Table of band gaps for crystals of space group Cmcm

This file holds band gaps for 8 crystals of space group Cmcm. The values come from HSE06 calculations run in VASP 6.6.1. Structure relaxation was done with r2SCAN prior to the calculations listed here. The column for mean atomic mass is taken from the formula. No calculation was needed for it.

| crystal | mean atomic mass (u) | band gap (eV) |
|---|---|---|
| InSb | 118 | 0.0 |
| SrCuO2 | 46 | 0.0 |
| Ba2SrO3 | 68 | 4.0 |
| BaSr2O3 | 60 | 4.2 |
| CaTi2O5 | 27 | 4.6 |
| VInO4 | 38 | 4.7 |
| VAlO4 | 24 | 4.7 |
| VGaO4 | 31 | 4.7 |

The 3 crystals that contain vanadium have a mean band gap of 4.7 eV. The others have a mean of 2.6 eV. Sorting by mean atomic mass roughly reverses the order by band gap. Crystals with a higher mean atomic mass mostly have a smaller band gap. The trend does not hold for VInO4 and CaTi2O5. Mean atomic mass: 38 u for VInO4, 27 u for CaTi2O5. Band gap: 4.7 eV for VInO4, 4.6 eV for CaTi2O5. So VInO4 has the higher mean atomic mass, but its band gap is larger.